Mean nearest-neighbour distance, Young's modulus and bulk modulus results for crystals of three elements

Calculations with PBE+D3(BJ) in the unnamed code were carried out for 8 crystals of three elements. The table lists the resulting mean nearest-neighbour distance, Young's modulus and bulk modulus. No calculation was needed for the mean atomic mass, which followed from the formula.

| crystal | structure | mean nearest-neighbour distance (Å) | mean atomic mass (u) | Young's modulus (GPa) | bulk modulus (GPa) |
|---|---|---|---|---|---|
| NbMoSe4 | Pmma | 2.5482 | 84 | 84.45 | 56 |
| ZrHfSe4 | P2/m | 2.6717 | 98 | 64.97 | 37 |
| Hf2Se3S | P-3m1 | 2.6175 | 104 | 64.75 | 37 |
| ZrMoS4 | P-6m2 | 2.4846 | 53 | 61.20 | 52 |
| TaBiS4 | Cm | 2.4898 | 86 | 45.73 | 37 |
| Zn3CdSe4 | I-42m | 2.5261 | 78 | 45.26 | 30 |
| Y2GeI2 | C2/m | 2.9737 | 101 | 41.77 | 27 |
| CaAsTe3 | R-3 | 2.6835 | 100 | 27.00 | 15 |

The upper end of the mean nearest-neighbour distance range was 2.9737 Å, for Y2GeI2. The lower end was 2.4846 Å, for ZrMoS4. Crystals with a larger mean nearest-neighbour distance generally had a higher mean atomic mass as well. Against the tendency, CaAsTe3 shows a larger mean nearest-neighbour distance than Hf2Se3S (2.6835 Å vs. 2.6175 Å), while its mean atomic mass is lower (100 u vs. 104 u). The mean nearest-neighbour distance of ZrMoS4 (2.4846 Å) was close to that of TaBiS4 (2.4898 Å), while the mean atomic mass differed markedly, at 53 u and 86 u.